### Electron affinity, ionisation energy and minimum direct gap of films that contain tellurium

Here are 10 films that contain tellurium, each with its electron affinity, ionisation energy and minimum direct gap. The numbers come from calculations with MS2, run in VASP 6.6.1. The crystal structures were relaxed beforehand with PBEsol.

| crystal | crystal structure | film | electron affinity (eV) | ionisation energy (eV) | minimum direct gap (eV) |
|---|---|---|---|---|---|
| K4TeC4S3N4(010) | – | 13 Å, Te at the surface | 1.694 | 5.734 | 4.059 |
| Cd3Te2Se(110) | – | 14 Å, Se at the surface | 4.178 | 5.469 | 1.290 |
| CdTe(110) | – | 14 Å, Te at the surface | 3.847 | 5.366 | 1.519 |
| TeSe(100) | C2 | 16.7 Å | 4.930 | 5.207 | 0.596 |
| Cd3TeSe2(10-10) | – | 11 Å, Te at the surface | 4.192 | 5.189 | 0.997 |
| Sb4Te5Se(010) | C2/m | 8.5 Å | 4.165 | 4.857 | 0.789 |
| GePb4Te4Se(11-20) | R3m | 8.8 Å | 3.952 | 4.774 | 0.917 |
| InTe(101) | I4/mcm | 5.4 Å | 4.078 | 4.718 | 0.640 |
| LiSbTe2(11-20) | R-3m | 8.5 Å | 4.027 | 4.710 | 1.027 |
| NaSbTe2(11-20) | R-3m | 10.9 Å | 3.970 | 4.556 | 0.586 |

The minimum direct gap and the ionisation energy mostly move together. A larger minimum direct gap usually comes with a higher ionisation energy. Compare LiSbTe2(11-20) with TeSe(100). The minimum direct gap is 1.027 eV for LiSbTe2(11-20) and 0.596 eV for TeSe(100). The ionisation energy is 4.710 eV for LiSbTe2(11-20) and 5.207 eV for TeSe(100). So LiSbTe2(11-20) has the larger minimum direct gap but the lower ionisation energy. The minimum direct gap spans a range from 0.586 eV for NaSbTe2(11-20) to 4.059 eV for K4TeC4S3N4(010).